The following 11 crystals of space group P2/m that contain nitrogen were calculated with PBEsol in VASP 6.6.1, and the table reports their volume per atom, lattice parameter b, effective hole mass and effective electron mass.

```
crystal       volume per atom (Å³)  b (Å)  hole mass (mₑ)  electron mass (mₑ)
Y4AlGaIn4N10                 12.50  3.319             0.7                0.17
ScAl2In3N6                   11.04  3.151             0.5                0.18
YSc2GaN4                     11.68  3.198             0.3                0.21
Sc4Al3InN8                   10.40  3.073             0.3                0.25
Sc4Al2GaInN8                 10.53  3.088             0.3                0.26
YSc2Al3N6                    10.79  3.083             0.3                0.26
ScAlN2                        9.80  3.031             0.4                0.30
ScGaN2                       10.41  3.098             0.5                0.35
Sc2AlGaN4                    10.12  3.056             0.4                0.37
YAl5N6                        9.37  2.980             0.5                0.41
Li4ScNbN4                     9.38  3.169             0.5                0.57
```

The lattice parameters b and volumes per atom broadly follow each other: where the lattice parameter b is larger, the volume per atom is mostly larger too. Li4ScNbN4 and YSc2Al3N6 run counter to this tendency. Li4ScNbN4 has the larger lattice parameter b of the two, 3.169 Å against 3.083 Å, but a smaller volume per atom, 9.38 Å³ against 10.79 Å³. The lattice parameters b range from 2.980 Å for YAl5N6 to 3.319 Å for Y4AlGaIn4N10.